A table of computed density, mean nearest-neighbour distance and formation energy for crystals that contain antimony

This table gives computed density, mean nearest-neighbour distance and formation energy for 8 crystals that contain antimony. The calculations used vdW-DF3-opt1 as implemented in Quantum ESPRESSO 7.5. We list the mean atomic mass for reference. It derives from the formula, not from the calculations.

| crystal | structure | mean atomic mass (u) | density (g/cm³) | mean nearest-neighbour distance (Å) | formation energy (eV/atom) |
|---|---|---|---|---|---|
| SbTeI | P3m1 | 125.4 | 5.88 | 3.0613 | -0.40 |
| GeSb2Te4 | I-4m2 | 118.1 | 6.27 | 2.9865 | 0.00 |
| Ge2Sb2Te5 | P-3m1 | 114.1 | 6.37 | 2.9420 | -0.09 |
| BiSbTeSe2 | Cm | 123.3 | 7.00 | 2.9267 | -0.28 |
| GeSb2Se4 | I-4m2 | 90.3 | 5.81 | 2.8062 | -0.16 |
| AlIn6Sb7 | R3 | 112.0 | 5.47 | 2.7716 | -0.09 |
| GeSb2S4 | I-4m2 | 63.5 | 4.62 | 2.6957 | -0.29 |
| InB2SbP2 | P3m1 | 53.4 | 4.87 | 2.1654 | 0.23 |

The density reaches its maximum of 7.00 g/cm³ for BiSbTeSe2. Its minimum, 4.62 g/cm³, belongs to GeSb2S4. Crystals with a higher density tend to have a higher mean atomic mass. The trend is not strict. An exception appears for Ge2Sb2Te5 and SbTeI. Their densities are 6.37 g/cm³ and 5.88 g/cm³, so the density of Ge2Sb2Te5 is higher. Their mean atomic masses are 114.1 u and 125.4 u, so the mean atomic mass of Ge2Sb2Te5 is lower. Although its atoms are heavier, SbTeI is less dense than Ge2Sb2Te5. Its atoms take up more room, at 35.41 Å³ against 29.72 Å³ per atom. Density equals mean atomic mass over volume per atom. The larger volume of SbTeI fully accounts for its lower density. Along the series GeSb2S4 4.62 g/cm³, GeSb2Se4 5.81 g/cm³, GeSb2Te4 6.27 g/cm³, one element moves down its group. The density rises at each step. SbTeI and GeSb2Se4 nearly match in density (5.88 g/cm³ against 5.81 g/cm³). In mean atomic mass they differ clearly (125.4 u against 90.3 u).